For 7 crystals of space group P3m1 I computed the minimum direct gap, shear modulus and volume per atom with PW91. The calculations were carried out in SIESTA, and the table summarizes the results.

| crystal | minimum direct gap (eV) | shear modulus (GPa) | volume per atom (Å³) |
|---|---|---|---|
| CdHgS2 | 0.5 | 17 | 25.93 |
| MgCdTe2 | 1.3 | 12 | 35.85 |
| Mg3TeSeS | 1.5 | 16 | 28.43 |
| Si2SnC3 | 2.5 | 133 | 12.59 |
| Si2PbC3 | 1.2 | 112 | 13.24 |
| GaAlSb2 | 0.2 | 28 | 30.34 |
| SiSn | 0.3 | 37 | 28.30 |

On the whole, the volume per atom falls as the shear modulus rises: where the shear modulus is higher, the volume per atom is mostly smaller. The trend breaks down for GaAlSb2 relative to CdHgS2. Its shear modulus is higher, at 28 GPa against 17 GPa, but its volume per atom is larger, at 30.34 Å³ against 25.93 Å³.